# Data on crystals that contain oxygen: minimum direct gap, density and volume per atom

Calculated with PBEsol in CP2K, the minimum direct gap, density and volume per atom of 12 crystals that contain oxygen are set out below. Unlike the other values, the mean atomic mass is fixed by the formula and was not calculated.

```
crystal,minimum direct gap (eV),density (g/cm³),mean atomic mass (u),volume per atom (Å³)
Ba2H3NO6 (P-62m),2.6,4.01,32,13.4
TiSi2GeO8 (P-1),1.6,4.69,25,9.0
Mg2GeSnO6 (R3),2.8,5.10,34,10.9
CsGaO2 (Fd-3m),2.8,5.15,59,18.9
Y2O3 (R-3c),4.5,5.23,45,14.3
LaScAl2O6 (R32),3.9,5.37,33,10.3
WMoO6 (Amm2),1.2,5.58,47,14.0
LaYO3 (R-3c),4.1,6.00,55,15.3
LaLuAl2O6 (R32),5.0,7.34,46,10.5
HfGeO3 (cubic perovskite),1.8,7.54,60,13.2
TaNbAg2O6 (R-3),1.4,8.11,59,12.0
HfO2 (Pbca),4.0,10.41,70,11.2
```

On the whole, a higher density goes with a higher mean atomic mass. LaLuAl2O6 is an exception: its density is higher than that of CsGaO2 (7.34 g/cm³ against 5.15 g/cm³), yet its mean atomic mass is lower (46 u against 59 u). The lower density of CsGaO2 compared with LaLuAl2O6, despite its heavier atoms, comes from its larger volume per atom, 18.9 Å³ as opposed to 10.5 Å³. Density is mean atomic mass over volume per atom. The density ranges from 4.01 g/cm³ for Ba2H3NO6 to 10.41 g/cm³ for HfO2.